Crystals that contain oxygen: mean nearest-neighbour distance, band gap and minimum optical phonon frequency

For 6 crystals that contain oxygen, the table reports the mean nearest-neighbour distance, band gap and minimum optical phonon frequency. These are calculated values: SIESTA was used with revPBE throughout. The mean atomic mass depends only on the formula and is listed for reference, not as a calculated result.

| crystal | structure | mean nearest-neighbour distance (Å) | band gap (eV) | min. optical phonon at Γ (cm⁻¹) | mean atomic mass (u) |
|---|---|---|---|---|---|
| ScInO3 | cubic perovskite | 2.21 | 0.000 | -277 | 41.55 |
| ScAlCu2O4 | P-3m1 | 1.93 | 1.692 | 46 | 32.88 |
| NaNbO3 | R3m | 2.05 | 2.292 | 108 | 32.78 |
| MgTiAl2O6 | R-3 | 1.90 | 3.101 | 135 | 22.21 |
| HfSiO4 | Cmmm | 1.87 | 1.750 | 141 | 45.10 |
| KNbO3 | R3m | 2.08 | 2.473 | 170 | 36.00 |

In most cases, a crystal whose band gap is larger also has a minimum optical phonon frequency that is higher, although there are exceptions. NaNbO3 and HfSiO4 go against this tendency. The band gap of NaNbO3 (2.292 eV) is larger than that of HfSiO4 (1.750 eV), yet its minimum optical phonon frequency (108 cm⁻¹) is lower than the minimum optical phonon frequency of HfSiO4 (141 cm⁻¹). The minimum optical phonon frequency ranges from -277 cm⁻¹ for ScInO3 to 170 cm⁻¹ for KNbO3. The table follows the common convention of listing imaginary phonon frequencies as negative numbers. Any structure with one of these is not stable in its present form.